## Effective hole mass and volume per atom computed for crystals that contain gallium

We calculated the effective hole mass and volume per atom of 8 crystals that contain gallium with vdW-DF-C09, using SIESTA. The results are listed below.

| crystal | hole mass (mₑ) | volume per atom (Å³) |
|---|---|---|
| Ga2TeSe (P6_3mc) | 0.14 | 27.7 |
| Ga6SbAsP4 (C222) | 0.13 | 22.4 |
| Ga7As3P4 (R3m) | 0.16 | 21.8 |
| YGa5N6 (Cm) | 1.41 | 12.6 |
| ScGa5N6 (Cm) | 1.21 | 12.1 |
| GaN (wurtzite) | 0.42 | 11.6 |
| Al2GaInO6 (Cm) | 2.32 | 10.9 |
| VGaO4 (Cmmm) | 1.77 | 10.0 |

The effective hole mass ranges from 0.13 mₑ for Ga6SbAsP4 to 2.32 mₑ for Al2GaInO6. Crystals with a larger effective hole mass mostly have a smaller volume per atom. YGa5N6 and GaN run counter to this tendency. The effective hole mass of YGa5N6 (1.41 mₑ) exceeds that of GaN (0.42 mₑ), whereas the volume per atom of YGa5N6 (12.6 Å³) is larger than that of GaN (11.6 Å³).